Here are 8 crystals that contain fluorine. The columns show shear modulus and elastic constant C44. These are calculated values. The method is SevenNet-0, and the program is SevenNet. The mean atomic mass is not a calculated result. It follows from the formula.

| crystal | mean atomic mass (u) | shear modulus (GPa) | C44 (GPa) |
|---|---|---|---|
| RbMgF3 (cubic perovskite) | 33.35 | 37.88 | 42.7 |
| YHF2 (P4/mmm) | 31.98 | 28.32 | 11.7 |
| Ca2ClF3 (R3m) | 28.77 | 22.72 | 21.5 |
| MgCdNF (P3m1) | 42.43 | 19.64 | 17.4 |
| K2NiAgF6 (Fm-3m) | 35.87 | 14.01 | 14.6 |
| ZrPbS2F2 (P4mm) | 66.76 | 13.50 | 3.8 |
| TiSnF6 (Fm-3m) | 35.07 | 10.93 | 2.3 |
| Li2F (CdI2 type) | 10.96 | 10.68 | 4.8 |

A higher elastic constant C44 mostly goes with a higher shear modulus. The link is not strict. An exception is MgCdNF compared with YHF2. Its elastic constant C44 is higher: 17.4 GPa versus 11.7 GPa. Its shear modulus is lower: 19.64 GPa versus 28.32 GPa. RbMgF3 has the highest elastic constant C44 in the table, at 42.7 GPa. TiSnF6 has the lowest, at 2.3 GPa.

Keep one limit in mind. The calculations do not show which crystals can be made. Some exist only in theory.